Calculated mean nearest-neighbour distance and minimum direct gap for crystals that contain aluminium

Using VASP with optB88-vdW, the mean nearest-neighbour distance and minimum direct gap of 9 crystals that contain aluminium were calculated, and they are listed in the following table.

```
crystal                   mean nearest-neighbour distance (Å)  minimum direct gap (eV)
YAlO3 (Imma)                                             1.97                     4.41
AlCuSeS (I2_12_12_1)                                     2.33                     1.30
BaZrAl2O6 (P4/mmm)                                       2.01                     2.16
GaAlN2 (R-3m)                                            2.07                     2.63
AlAgSeS (I2_12_12_1)                                     2.39                     1.52
YAlO3 (cubic perovskite)                                 2.00                     3.52
Al2O3 (R-3c)                                             1.87                     6.13
AlGaO3 (Imma)                                            1.86                     1.96
Al2BP3 (Imm2)                                            2.13                     1.31
```

The mean nearest-neighbour distance ranges from 1.86 Å for AlGaO3 to 2.39 Å for AlAgSeS. As a tendency, the mean nearest-neighbour distance decreases as the minimum direct gap increases, so crystals with a larger minimum direct gap mostly show a smaller mean nearest-neighbour distance. Compared with AlGaO3, YAlO3 (cubic perovskite) has a larger minimum direct gap (3.52 eV against 1.96 eV) but a larger mean nearest-neighbour distance (2.00 Å against 1.86 Å), which runs against the trend.